Using PBEsol in ABINIT 10.8.3, I worked out the minimum direct gaps for 11 crystals that contain gallium, and these calculated values make up the table below. The mean atomic mass is fixed by the formula, so it is not one of the calculated results.

| crystal | structure | minimum direct gap (eV) | mean atomic mass (u) |
|---|---|---|---|
| YGaN2 | Cm | 1.39 | 46.66 |
| Al7GaN8 | P4/mmm | 3.27 | 23.17 |
| Li2AlGaO4 | Pc | 4.07 | 21.82 |
| Ga4Te3Se3 | C2 | 0.52 | 89.86 |
| GaCuPCl | I2_12_12_1 | 0.88 | 49.92 |
| AlGaS3 | Cm | 1.29 | 38.58 |
| YGa4N5 | R-3m | 0.71 | 43.78 |
| GaHO2 | Pnnm | 3.54 | 25.68 |
| Al5Ga3N8 | Cm | 3.18 | 28.51 |
| GaAlN2 | P-6m2 | 1.88 | 31.18 |
| LiGaS2 | P-3m1 | 2.02 | 35.20 |

Broadly speaking, the mean atomic mass falls as the minimum direct gap rises, though there are some exceptions. YGaN2 goes against this. Its minimum direct gap is larger than that of AlGaS3 (1.39 eV against 1.29 eV), yet its mean atomic mass is higher (46.66 u against 38.58 u). The minimum direct gap is largest for Li2AlGaO4, at 4.07 eV, and smallest for Ga4Te3Se3, at 0.52 eV. Averaged over the 5 crystals that contain aluminium, the minimum direct gap is 2.74 eV, compared with 1.51 eV for the rest.